The table lists maximum atomic spin moment and maximum gap near the Fermi level for 7 point defects in crystals that contain sulfur, all computed with HSE06 in VASP. The structures were relaxed with rVV10 beforehand.

```
crystal	crystal structure	defect	max. spin moment of an atom (μB)	max. gap near the Fermi level (eV)
CdPbSeS	R3m	Pb vacancy, cell of 27 atoms	0.3	1.712
SnPS3	Pc	P-on-S antisite (site 1 of 6), cell of 40 atoms	0.2	1.689
PtSnS4	P-3m1	Sb-doped, cell of 24 atoms	0.1	0.987
CoC2S2N2	C2/m	Co vacancy, cell of 27 atoms	0.7	0.884
Sn2SeS	Pmn2_1	12.5% Al	0.2	0.698
S	P3_2	far pair of Co dopants, cell of 27 atoms	1.8	0.640
WMoTe2S2	P-6m2	H interstitial, cell of 25 atoms	0.2	0.468
```

At 1.8 μB, the maximum atomic spin moment of S (far pair of Co dopants) is the largest here. The maximum atomic spin moment of Sb-doped PtSnS4, 0.1 μB, is the smallest. In this set, the maximum gap near the Fermi level shows no clear trend with the maximum atomic spin moment. For the 3 entries that contain tin, the maximum atomic spin moment averages 0.2 μB. The remaining ones average 0.8 μB.